Distance to the site's neighbours, substitution energy and change in volume per atom for a set of rhenium-doped crystals

The distance to the site's neighbours, substitution energy and change in volume per atom given below were computed for 8 rhenium-doped crystals at the MACE-MPA-0 level, with MACE used for all runs.

| crystal | crystal structure | defect | mean distance to neighbours (Å) | substitution energy (eV) | change in volume (%) |
|---|---|---|---|---|---|
| Ni | fcc | Re-doped, cell of 27 atoms | 2.504 | 0.107 | 1.49 |
| WMoSi3Ge | P4mm | Re-doped, cell of 24 atoms | 2.632 | 0.465 | -0.48 |
| Co | hcp | Re-doped, cell of 36 atoms | 2.518 | 0.400 | 0.70 |
| ZnTe | zinc blende | Re-doped, cell of 32 atoms | 2.616 | 4.046 | -0.44 |
| NbN | WC type | Re-doped, cell of 36 atoms | 2.224 | 2.705 | -0.52 |
| Nb3Mo13 | Pm-3m | Re-doped, cell of 32 atoms | 2.744 | 0.046 | -0.16 |
| InP | zinc blende | Re-doped, cell of 32 atoms | 2.356 | 1.665 | -1.95 |
| CdAs2 | I4_122 | Re-doped, cell of 24 atoms | 2.464 | 2.796 | -3.75 |

The largest change in volume per atom in the table is found for Re-doped Ni (1.49 %), and the smallest change in volume per atom for Re-doped CdAs2 (-3.75 %). Where a crystal has a higher substitution energy than another, its change in volume per atom is in most cases smaller. Exceptions exist, such as Re-doped ZnTe compared with Re-doped InP. The substitution energy of Re-doped ZnTe (4.046 eV) is higher than that of Re-doped InP (1.665 eV), but its change in volume per atom (-0.44 %) is larger than -1.95 %. The defect energies refer to neutral defects, with atoms exchanged with the pure elements.